## Band gap, density of states near the Fermi level and mean nearest-neighbour distance for a set of films that contain aluminium

The band gap, density of states near the Fermi level and mean nearest-neighbour distance of 7 films that contain aluminium were calculated with CP2K 2026.2 at the optB88-vdW level and are collected in the table.

| crystal | crystal structure | film | band gap (eV) | DOS within 0.2 eV of the Fermi level (states/eV per atom) | mean nearest-neighbour distance (Å) |
|---|---|---|---|---|---|
| Al2NiCuAg(001) | – | 9 Å, Ni at the surface | 0.00 | 0.37 | 2.4131 |
| AlNi(110) | CsCl type | 16.4 Å | 0.00 | 0.49 | 2.4765 |
| AlCu2Sn(10-10) | – | 7 Å, Al at the surface | 0.00 | 0.39 | 2.5073 |
| Al2CuAgPt(001) | – | 9 Å, Pt at the surface | 0.00 | 0.43 | 2.5116 |
| Al2Cu(101) | I4/mcm | 7.5 Å | 0.00 | 0.37 | 2.5284 |
| Al2CuAgAu(001) | – | 9 Å, Au at the surface | 0.00 | 0.31 | 2.5535 |
| Al2CuAg2(001) | – | 9 Å, Ag at the surface | 0.00 | 0.30 | 2.6276 |

- The mean nearest-neighbour distance ranges from 2.4131 Å for Al2NiCuAg(001) to 2.6276 Å for Al2CuAg2(001).
- In most cases a crystal with a larger mean nearest-neighbour distance has a lower density of states near the Fermi level.
- One exception is Al2CuAgPt(001), whose mean nearest-neighbour distance of 2.5116 Å is larger than the 2.4131 Å of Al2NiCuAg(001), whilst its density of states near the Fermi level, 0.43 states/eV per atom, is higher than 0.37 states/eV per atom.